Band gaps of crystals that contain gallium

Below are 8 crystals that contain gallium with their band gaps, calculated with r2SCAN using VASP. All structures had been relaxed with PBE before these calculations. No calculation was needed for the mean atomic mass. It is fixed by each formula.

| crystal | mean atomic mass (u) | band gap (eV) |
|---|---|---|
| LaGaO3 (Imma) | 51.33 | 3.9 |
| Zn2GaSi (Heusler) | 57.14 | 0.0 |
| HfTa2NbGa2Co6 (P3m1) | 93.86 | 0.0 |
| YSc2GaN4 (R3m) | 38.07 | 0.9 |
| ScGa2InN4 (R3m) | 44.41 | 1.6 |
| Ta6GaSn (P-6m2) | 159.27 | 0.0 |
| AlGaIn2Sb4 (P3m1) | 101.67 | 0.0 |
| Ga2InN3 (Cm) | 49.38 | 1.1 |

Ordering the crystals by rising band gap puts them roughly in order of falling mean atomic mass. LaGaO3 and YSc2GaN4 are an exception. LaGaO3 has a larger band gap than YSc2GaN4 (3.9 eV and 0.9 eV), but a higher mean atomic mass (51.33 u and 38.07 u).